Films that contain copper: mean nearest-neighbour distance, ionisation energy, surface energy and minimum direct gap

Here are 10 films that contain copper with their mean nearest-neighbour distance, ionisation energy, surface energy and minimum direct gap, all calculated with r2SCAN in the unnamed code.

```json
[
  {"crystal": "CuScO2(11-20)", "crystal structure": "R-3m", "film": "4.8 Å", "mean nearest-neighbour distance (Å)": 1.87, "ionisation energy (eV)": 4.1, "surface energy (J/m²)": 1.3, "minimum direct gap (eV)": 2.4},
  {"crystal": "AlCuO2(10-10)", "crystal structure": "P6_3/mmc", "film": "7.4 Å", "mean nearest-neighbour distance (Å)": 1.85, "ionisation energy (eV)": 4.8, "surface energy (J/m²)": 1.1, "minimum direct gap (eV)": 2.5},
  {"crystal": "InCuO2(11-20)", "crystal structure": "R-3m", "film": "6.7 Å", "mean nearest-neighbour distance (Å)": 1.89, "ionisation energy (eV)": 4.6, "surface energy (J/m²)": 1.0, "minimum direct gap (eV)": 0.5},
  {"crystal": "SrCu2O3(100)", "crystal structure": "Pmmn", "film": "8.0 Å", "mean nearest-neighbour distance (Å)": 1.98, "ionisation energy (eV)": 4.3, "surface energy (J/m²)": 1.0, "minimum direct gap (eV)": 0.2},
  {"crystal": "Al2CuAgTe4(100)", "crystal structure": "I-42m", "film": "6.1 Å", "mean nearest-neighbour distance (Å)": 2.53, "ionisation energy (eV)": 5.3, "surface energy (J/m²)": 0.7, "minimum direct gap (eV)": 0.9},
  {"crystal": "LaInCu2O4(010)", "crystal structure": "C2/m", "film": "7.3 Å", "mean nearest-neighbour distance (Å)": 1.90, "ionisation energy (eV)": 4.2, "surface energy (J/m²)": 0.7, "minimum direct gap (eV)": 1.7},
  {"crystal": "CaCu2S2(11-20)", "crystal structure": "P-3m1", "film": "11.5 Å", "mean nearest-neighbour distance (Å)": 2.39, "ionisation energy (eV)": 4.0, "surface energy (J/m²)": 0.7, "minimum direct gap (eV)": 1.6},
  {"crystal": "Cu2SiS3(110)", "crystal structure": "Cmc2_1", "film": "10.9 Å", "mean nearest-neighbour distance (Å)": 2.15, "ionisation energy (eV)": 5.5, "surface energy (J/m²)": 0.5, "minimum direct gap (eV)": 1.7},
  {"crystal": "Cu2SiSe3(010)", "crystal structure": "Cc", "film": "17.4 Å", "mean nearest-neighbour distance (Å)": 2.31, "ionisation energy (eV)": 5.2, "surface energy (J/m²)": 0.4, "minimum direct gap (eV)": 0.9},
  {"crystal": "CuBiTeO(100)", "crystal structure": "P4/nmm", "film": "10.0 Å", "mean nearest-neighbour distance (Å)": 2.36, "ionisation energy (eV)": 3.9, "surface energy (J/m²)": 0.4, "minimum direct gap (eV)": 0.2}
]
```

On the whole, the surface energy falls as the mean nearest-neighbour distance rises: where the mean nearest-neighbour distance is larger, the surface energy tends to be lower. Compare Al2CuAgTe4(100) with Cu2SiSe3(010). The mean nearest-neighbour distance is 2.53 Å for Al2CuAgTe4(100) and 2.31 Å for Cu2SiSe3(010). The surface energy is 0.7 J/m² and 0.4 J/m². So Al2CuAgTe4(100) has the larger mean nearest-neighbour distance and yet the higher surface energy.